### Crystals of space group P-3m1: density and mean nearest-neighbour distance

Below are 12 crystals of space group P-3m1. Their density and mean nearest-neighbour distance were calculated with SevenNet-0. The program was SevenNet 0.13.0. Note the difference between the columns. The mean atomic mass follows from the formula, not from the calculations.

```json
[
  {"crystal": "TiTa2", "density (g/cm³)": 12.6, "mean atomic mass (u)": 137, "mean nearest-neighbour distance (Å)": 2.791},
  {"crystal": "LiTl2FeF6", "density (g/cm³)": 6.0, "mean atomic mass (u)": 59, "mean nearest-neighbour distance (Å)": 2.187},
  {"crystal": "In2O3", "density (g/cm³)": 7.0, "mean atomic mass (u)": 56, "mean nearest-neighbour distance (Å)": 2.176},
  {"crystal": "AlCoRu2", "density (g/cm³)": 9.2, "mean atomic mass (u)": 72, "mean nearest-neighbour distance (Å)": 2.530},
  {"crystal": "AlNi2", "density (g/cm³)": 6.9, "mean atomic mass (u)": 48, "mean nearest-neighbour distance (Å)": 2.420},
  {"crystal": "AlNi4As3", "density (g/cm³)": 7.1, "mean atomic mass (u)": 61, "mean nearest-neighbour distance (Å)": 2.408},
  {"crystal": "PdPtSe2", "density (g/cm³)": 10.0, "mean atomic mass (u)": 115, "mean nearest-neighbour distance (Å)": 2.654},
  {"crystal": "Ba2TiNbTe6", "density (g/cm³)": 6.1, "mean atomic mass (u)": 118, "mean nearest-neighbour distance (Å)": 3.010},
  {"crystal": "Zr2GeO6", "density (g/cm³)": 6.0, "mean atomic mass (u)": 39, "mean nearest-neighbour distance (Å)": 2.093},
  {"crystal": "NiAgSn2", "density (g/cm³)": 8.2, "mean atomic mass (u)": 101, "mean nearest-neighbour distance (Å)": 2.662},
  {"crystal": "In6Au2Sn", "density (g/cm³)": 8.2, "mean atomic mass (u)": 134, "mean nearest-neighbour distance (Å)": 2.927},
  {"crystal": "Cs5RbCl6", "density (g/cm³)": 3.1, "mean atomic mass (u)": 80, "mean nearest-neighbour distance (Å)": 3.475}
]
```

No crystal in the table has a mean nearest-neighbour distance above that of Cs5RbCl6, which is 3.475 Å. No crystal has one below that of Zr2GeO6, which is 2.093 Å. Crystals with a larger mean nearest-neighbour distance mostly have a higher mean atomic mass as well. Compare Cs5RbCl6 with TiTa2. Cs5RbCl6 has a mean nearest-neighbour distance of 3.475 Å, TiTa2 one of 2.791 Å. Still, Cs5RbCl6 has a lower mean atomic mass, with 80 u against 137 u.